What follows is a table of 8 crystals of three elements together with their minimum optical phonon frequency, elastic constant C12 and formation energy, each value calculated with PBE in the unnamed code.

| crystal | min. optical phonon at Γ (cm⁻¹) | C12 (GPa) | formation energy (eV/atom) |
|---|---|---|---|
| Na2CdSi (F-43m) | 126 | 23.94 | 0.0347 |
| SiPb3Se (P3m1) | 15 | 17.73 | 0.0261 |
| HfAlCu2 (P4mm) | 118 | 115.28 | −0.1986 |
| GaB5P6 (P31m) | 159 | 63.06 | −0.3147 |
| TiAlIr2 (P4/mmm) | 90 | 178.79 | −0.8994 |
| ZrCoP2 (P4/nmm) | 96 | 100.30 | −0.9755 |
| TiGeO3 (cubic perovskite) | −239 | 117.53 | −1.9767 |
| Zr4HfO10 (I4/m) | 102 | 149.85 | −3.3542 |

Among all entries, TiAlIr2 shows the highest elastic constant C12 and SiPb3Se the lowest elastic constant C12, with values of 178.79 GPa and 17.73 GPa respectively. Across the table, crystals with a higher elastic constant C12 mostly have a lower formation energy, although the link is not strict.

A counterexample appears with TiAlIr2 and TiGeO3: with 178.79 GPa against 117.53 GPa, TiAlIr2 has the higher elastic constant C12, and still its formation energy is higher, at −0.8994 eV/atom compared with −1.9767 eV/atom. Although the elastic constant C12 of HfAlCu2 (115.28 GPa) is close to that of TiGeO3 (117.53 GPa), their formation energy differs clearly, at −0.1986 eV/atom against −1.9767 eV/atom. A negative value among the phonon frequencies below marks an imaginary mode, which tells us that the crystal is not stable in this form.